### Maximum atomic spin moment and degree of spin polarisation near the Fermi level of crystals that contain rhodium

Here we look at 10 crystals that contain rhodium. Their maximum atomic spin moment and degree of spin polarisation near the Fermi level were calculated in VASP 6.6.1 with r2SCAN, and the table below shows the results. The crystal structures used here had been relaxed beforehand with PBE. The mean atomic mass is included for comparison. It follows from the formula rather than from any calculation.

| crystal | structure | max. spin moment of an atom (μB) | mean atomic mass (u) | degree of spin polarisation (%) |
|---|---|---|---|---|
| CoRhRu | Imm2 | 1.8 | 87.6 | 11 |
| NiPt2Rh | P3m1 | 1.1 | 137.9 | 41 |
| CuRh | Pmma | 0.9 | 83.2 | 45 |
| CoRh | WC type | 2.1 | 80.9 | 50 |
| Co2AgRh | P3m1 | 2.0 | 82.2 | 51 |
| CuRh2 | I4/mcm | 1.1 | 89.8 | 54 |
| Co2NiRh | Pmm2 | 2.0 | 69.9 | 58 |
| FeNi2Rh | P3m1 | 3.0 | 69.0 | 68 |
| Mn3Al3Rh2 | P-6m2 | 3.9 | 56.4 | 80 |
| LiRhF6 | R-3 | 1.2 | 28.0 | 100 |

As for the degree of spin polarisation near the Fermi level, the two ends of the range are marked by LiRhF6 with 100 % and by CoRhRu with 11 %. Crystals with a higher mean atomic mass tend to have a lower degree of spin polarisation near the Fermi level. Not every pair follows the trend. Compare CuRh2 and CuRh: the mean atomic mass is 89.8 u for CuRh2 and 83.2 u for CuRh, while the degree of spin polarisation near the Fermi level is 54 % and 45 %, so here the degree of spin polarisation near the Fermi level is higher for the crystal whose mean atomic mass is higher. If we split the table into the 4 crystals that contain cobalt and the remaining ones, the mean degree of spin polarisation near the Fermi level is 42 % for the first group and 65 % for the second.